Crystals of space group Amm2: bulk modulus and mean nearest-neighbour distance

I calculated the bulk modulus and mean nearest-neighbour distance of 9 crystals of space group Amm2 with PET-MAD-S 1.6+D3(BJ), using UPET, and the values are collected in the table below.

| crystal | bulk modulus (GPa) | mean nearest-neighbour distance (Å) |
|---|---|---|
| MoSiN2F4 | 24.9 | 1.700 |
| ScNbF8 | 44.5 | 1.949 |
| Al2In2SbP3 | 66.1 | 2.458 |
| Ga4SbAs3 | 61.6 | 2.467 |
| Al2Ga2SbAs3 | 64.9 | 2.472 |
| Al4SbAs3 | 63.9 | 2.478 |
| In4SbP3 | 59.8 | 2.577 |
| In4SbAs3 | 53.3 | 2.651 |
| K4Ag2BiAs | 20.9 | 3.011 |

I get the highest bulk modulus for Al2In2SbP3 (66.1 GPa) and the lowest bulk modulus for K4Ag2BiAs (20.9 GPa). In this table, bulk modulus does not follow mean nearest-neighbour distance in any consistent direction. Going down the group, the bulk modulus falls at every step: Al4SbAs3 63.9 GPa, Ga4SbAs3 61.6 GPa, In4SbAs3 53.3 GPa. I averaged the bulk modulus separately: 61.6 GPa for the 6 crystals that contain antimony, and 30.1 GPa for the rest.